**Band gap, effective electron mass and effective hole mass across a set of crystals that contain gallium**

For this exercise we calculated the band gap, effective electron mass and effective hole mass of 9 crystals that contain gallium with MS2, using GPAW 26.7.0, and collected the results in the table. Each crystal structure was first relaxed with PBEsol, and the calculations started from these geometries. The mean atomic mass in the table is not a result of the calculations. It follows from the formula alone.

| crystal | structure | mean atomic mass (u) | band gap (eV) | electron mass (mₑ) | hole mass (mₑ) |
|---|---|---|---|---|---|
| Ga2CoO4 | spinel | 37.5 | 1.35 | 0.29 | 2.98 |
| AlGaIn2S6 | R3 | 51.9 | 1.49 | 0.14 | 0.67 |
| GaCuS2 | P6_3/mmc | 49.3 | 0.76 | 0.29 | 0.64 |
| AlGa4InN6 | Cm | 42.1 | 1.67 | 0.16 | 0.49 |
| Ga3AlN4 | P-43m | 36.5 | 2.51 | 0.20 | 0.44 |
| GaB2P3 | I-4m2 | 30.7 | 0.92 | 0.33 | 0.29 |
| Al6GaBAs8 | P3m1 | 52.6 | 0.56 | 0.15 | 0.26 |
| GaAlAs2 | P3m1 | 61.6 | 1.17 | 0.09 | 0.21 |
| GaAlSb2 | P3m1 | 85.1 | 0.49 | 0.06 | 0.13 |

Crystals with a larger effective electron mass mostly have a lower mean atomic mass, although this is a tendency rather than a strict rule. The tendency does not hold for GaCuS2 and Ga3AlN4. The effective electron mass of GaCuS2 is larger, 0.29 mₑ against 0.20 mₑ, but its mean atomic mass, 49.3 u, is higher than that of Ga3AlN4, 36.5 u. The effective electron mass is largest for GaB2P3, at 0.33 mₑ, and smallest for GaAlSb2, at 0.06 mₑ. Averaged over the 6 crystals that contain aluminium, the effective electron mass is 0.13 mₑ. For the remaining crystals the average is 0.30 mₑ.